## Results: gap between filled and empty levels and distance to the site's neighbours of sodium-doped crystals

In the table, 11 sodium-doped crystals are listed together with their gap between filled and empty levels and distance to the site's neighbours, obtained from PBE calculations performed in VASP 6.6.1.

| crystal | crystal structure | defect | gap between filled and empty levels (eV) | mean distance to neighbours (Å) |
|---|---|---|---|---|
| KYF4 | R-3m | Na-doped, cell of 24 atoms | 7.031 | 2.49 |
| Li2TaNbO6 | R3 | Na-doped, cell of 40 atoms | 3.413 | 2.34 |
| CaLiIrH6 | F-43m | Na-doped, cell of 36 atoms | 3.381 | 2.56 |
| Rb2Hf2O5 | P4/mmm | Na-doped, cell of 36 atoms | 1.982 | 3.19 |
| Rb2Sn2O3 | R-3m | Na-doped, cell of 28 atoms | 1.563 | 2.92 |
| AgCl | rock salt | Na-doped, cell of 32 atoms | 1.008 | 2.83 |
| CaCdF4 | P4/mmm | Na-doped, cell of 24 atoms | 0.000 | 2.47 |
| SrTiO3 | cubic perovskite | Na-doped, cell of 40 atoms | 0.000 | 2.81 |
| Sn3Te2S | P-3m1 | Na-doped, cell of 24 atoms | 0.000 | 3.18 |
| MgZnCd2Se4 | I-4 | Na-doped, cell of 32 atoms | 0.000 | 2.78 |
| Mg2Al3GaO8 | C2/m | Na-doped, cell of 28 atoms | 0.000 | 2.18 |

No tendency linking the distance to the site's neighbours to the gap between filled and empty levels could be identified from these data. Na-doped KYF4 and Na-doped CaCdF4 have nearly the same distance to the site's neighbours (2.49 Å and 2.47 Å) but clearly different gaps between filled and empty levels (7.031 eV and 0.000 eV). The smallest distance to the site's neighbours was calculated for Na-doped Mg2Al3GaO8, 2.18 Å, whereas Na-doped Rb2Hf2O5 reaches the largest distance to the site's neighbours in the set, 3.19 Å.